**Comparing crystals of four elements by formation energy and maximum atomic spin moment**

Below you will find 9 crystals of four elements. Their formation energy and maximum atomic spin moment were calculated with PBEsol, and VASP was the program used. The column with the mean atomic mass is worked out from the formula and is not an output of the calculations.

```
crystal             formation energy (eV/atom)  mean atomic mass (u)  max. spin moment of an atom (μB)
MgCo3Ni3Sn6 (Cmm2)                     -0.1951                  83.8                             0.466
TiNb2VS8 (Cm)                          -0.9119                  45.1                             0.777
MgFe4NiO8 (F-43m)                      -1.4352                  31.0                             1.133
MnCu2PtS4 (I-42m)                      -0.2895                  63.2                             2.021
CrFeNiCu (P4mm)                         0.1315                  57.5                             2.258
Ti2Cr2MoN5 (R3m)                       -1.0558                  36.6                             2.429
RbLiMn3O6 (C2)                         -1.7039                  32.1                             3.549
Mn2CdCuSb2 (R3m)                        0.3234                  88.2                             3.838
La2InFeO6 (R-3)                        -2.4890                  54.4                             3.957
```

The highest formation energy belongs to Mn2CdCuSb2, at 0.3234 eV/atom. At the other end sits La2InFeO6, whose formation energy of -2.4890 eV/atom is the lowest in the table. Next, compare formation energy and mean atomic mass. In this table, a higher formation energy usually goes along with a higher mean atomic mass. Exceptions do occur, such as MgFe4NiO8 compared with La2InFeO6. With -1.4352 eV/atom against -2.4890 eV/atom, MgFe4NiO8 has the higher formation energy, but its mean atomic mass (31.0 u) is lower than that of La2InFeO6 (54.4 u).